**Computed values of maximum zone-centre phonon frequency without LO shift, minimum optical phonon frequency and mean nearest-neighbour distance for crystals that contain antimony**

I used UPET with PET-MAD-S 1.6 to calculate the maximum zone-centre phonon frequency without LO shift, minimum optical phonon frequency and mean nearest-neighbour distance for 9 crystals that contain antimony. The table gives the values I obtained. The mean atomic mass in the table is not a result of my calculations. It follows directly from the formula of each crystal.

```json
[
  {"crystal": "AlGaIn2Sb4 (P3m1)", "max. phonon at Γ, no LO shift (cm⁻¹)": 312.5, "min. optical phonon at Γ (cm⁻¹)": 31.6, "mean nearest-neighbour distance (Å)": 2.72, "mean atomic mass (u)": 101.67},
  {"crystal": "GaIn2SbAs2 (I4mm)", "max. phonon at Γ, no LO shift (cm⁻¹)": 178.0, "min. optical phonon at Γ (cm⁻¹)": -98.0, "mean nearest-neighbour distance (Å)": 2.72, "mean atomic mass (u)": 95.16},
  {"crystal": "Al3InSb4 (Amm2)", "max. phonon at Γ, no LO shift (cm⁻¹)": 320.4, "min. optical phonon at Γ (cm⁻¹)": 33.8, "mean nearest-neighbour distance (Å)": 2.69, "mean atomic mass (u)": 85.35},
  {"crystal": "Al2InSb2As (Cm)", "max. phonon at Γ, no LO shift (cm⁻¹)": 334.6, "min. optical phonon at Γ (cm⁻¹)": 51.4, "mean nearest-neighbour distance (Å)": 2.57, "mean atomic mass (u)": 81.20},
  {"crystal": "Al3InSbP3 (Pmm2)", "max. phonon at Γ, no LO shift (cm⁻¹)": 423.9, "min. optical phonon at Γ (cm⁻¹)": 64.5, "mean nearest-neighbour distance (Å)": 2.45, "mean atomic mass (u)": 51.31},
  {"crystal": "InBSb2 (P3m1)", "max. phonon at Γ, no LO shift (cm⁻¹)": 539.8, "min. optical phonon at Γ (cm⁻¹)": 46.9, "mean nearest-neighbour distance (Å)": 2.43, "mean atomic mass (u)": 92.29},
  {"crystal": "Al2GaSb2N (P3m1)", "max. phonon at Γ, no LO shift (cm⁻¹)": 590.2, "min. optical phonon at Γ (cm⁻¹)": 32.6, "mean nearest-neighbour distance (Å)": 2.31, "mean atomic mass (u)": 63.54},
  {"crystal": "LuAgSb4O12 (P-1)", "max. phonon at Γ, no LO shift (cm⁻¹)": 794.3, "min. optical phonon at Γ (cm⁻¹)": 52.9, "mean nearest-neighbour distance (Å)": 1.97, "mean atomic mass (u)": 53.44},
  {"crystal": "AlB3Sb2N2 (Cm)", "max. phonon at Γ, no LO shift (cm⁻¹)": 1233.6, "min. optical phonon at Γ (cm⁻¹)": -48.0, "mean nearest-neighbour distance (Å)": 1.77, "mean atomic mass (u)": 41.37}
]
```

The maximum zone-centre phonon frequency without LO shift ranges from 178.0 cm⁻¹ for GaIn2SbAs2 to 1233.6 cm⁻¹ for AlB3Sb2N2. When I compared the mean nearest-neighbour distance with the maximum zone-centre phonon frequency without LO shift, a larger mean nearest-neighbour distance was most of the time linked to a lower maximum zone-centre phonon frequency without LO shift. For the 6 crystals that contain indium, I got a mean maximum zone-centre phonon frequency without LO shift of 351.5 cm⁻¹, compared with 872.7 cm⁻¹ for all other crystals in the table.

A note on reading the table: I wrote imaginary frequencies with a minus sign, so any negative value means the structure is unstable in this form.